Crystals of space group C2/c, band gap and mean nearest-neighbour distance

8 crystals of space group C2/c, band gap and mean nearest-neighbour distance. All values calculated with PBE in VASP.

| crystal | band gap (eV) | mean nearest-neighbour distance (Å) |
|---|---|---|
| MgZn2 | 0.0 | 2.797 |
| Li5ZrP3 | 0.9 | 2.538 |
| KBiO2 | 1.9 | 2.273 |
| HfTaMoC3 | 0.0 | 2.219 |
| GeO2 | 3.4 | 1.751 |
| CaC2 | 2.0 | 1.697 |
| SiO2 | 5.6 | 1.620 |
| CO2 | 6.9 | 1.380 |

Crystals with a larger mean nearest-neighbour distance mostly have a smaller band gap. Against the tendency: mean nearest-neighbour distance 2.538 Å for Li5ZrP3 and 2.219 Å for HfTaMoC3, band gap 0.9 eV and 0.0 eV. The band gap of Li5ZrP3 is thus larger despite its larger mean nearest-neighbour distance. Band gap decreases at every step down the group in the series CO2 6.9 eV, SiO2 5.6 eV, GeO2 3.4 eV. Of the crystals listed, 4 contain oxygen. Their mean band gap is 4.5 eV, against 0.7 eV for the others. PBE usually gives band gaps below measured values.